# Calculated minimum direct gaps of crystals that contain nitrogen

With r2SCAN+D3(BJ) in GPAW, the minimum direct gaps were calculated for 6 crystals that contain nitrogen, and the table collects the results. All structures used here had previously been relaxed with PBE. The mean atomic mass comes from the formula, not from the calculations.

```
crystal     structure  minimum direct gap (eV)  mean atomic mass (u)
Si3N4           Fd-3m                      4.0                    20
AlN       zinc blende                      4.7                    20
GaN       zinc blende                      2.1                    42
AlGaInN3           Cm                      1.6                    42
MgSnN2          P-4m2                      1.2                    43
CdGeAsN          P3m1                      0.2                    68
```

A larger minimum direct gap mostly goes with a lower mean atomic mass.